The lattice parameter a, density and formation energy of crystals of space group R3m that contain carbon

In this table you will find 19 crystals of space group R3m that contain carbon. I computed their lattice parameter a, density and formation energy with rev-vdW-DF2, running VASP. The column with the mean atomic mass needs no calculation, since the formula already fixes it.

```
crystal      a (Å)  mean atomic mass (u)  density (g/cm³)  formation energy (eV/atom)
SiGe6C3      3.120                    50              5.2                      0.3633
BeGeTeC      3.145                    55              5.5                      0.6414
TiGeSnC      3.222                    63              5.4                      0.2372
ZrSiSnC      3.152                    63              5.9                      0.1841
HfSi3SnC3    3.122                    52              6.3                     -0.0072
HgTe2C       3.644                   117              8.1                      0.8777
TaSi6Ge2C5   3.125                    40              4.9                      0.1199
GePb4C3      3.891                   117              8.8                      1.2507
Si5Ge3Sn2C4  3.211                    46              4.6                      0.3606
NbSi6Ge2C5   3.120                    33              4.1                      0.1266
Pt2Si3Sn2C3  3.226                    75              8.3                      0.0965
HfSi4Ge4C    3.726                    59              5.0                      0.2823
PtSi4SnC4    3.093                    47              6.4                     -0.1495
Si7GeC6      3.069                    24              3.4                     -0.1044
Ti2Si3C5     2.981                    24              3.5                      0.2878
SnC          3.568                    65              6.2                      1.2120
Zr2Si3Sn2C3  3.197                    54              5.5                      0.1843
GeSn3C6      3.036                    50              6.3                      0.9765
Tl4GeC2      3.706                   131              9.4                      1.2017
```

Broadly, I see mean atomic mass and density rising and falling together here, in the sense that a higher mean atomic mass tends to come with a higher density. I would point to TiGeSnC and PtSi4SnC4 as a case that goes against this. Although TiGeSnC has the higher mean atomic mass (63 u, compared with 47 u), its density (5.4 g/cm³) is lower than that of PtSi4SnC4 (6.4 g/cm³). For TiGeSnC the mean atomic mass is larger than for PtSi4SnC4, yet the density is lower. I attribute this to the larger volume per atom of TiGeSnC: 19.224 Å³, compared with 12.380 Å³. HfSi4Ge4C and GeSn3C6 break the tendency too. I get a higher mean atomic mass for HfSi4Ge4C (59 u, compared with 50 u for GeSn3C6), but the density of HfSi4Ge4C is lower, at 5.0 g/cm³ compared with 6.3 g/cm³. Density is mass over volume per atom, so HfSi4Ge4C can be less dense than GeSn3C6 with heavier atoms only because each atom takes more room, at 19.532 Å³ against 13.146 Å³. Of the crystals in the table, 12 contain silicon. Their mean density is 5.3 g/cm³, against 7.1 g/cm³ for the remaining ones. At one end of the range in density stands Tl4GeC2 with 9.4 g/cm³, at the other Si7GeC6 with 3.4 g/cm³.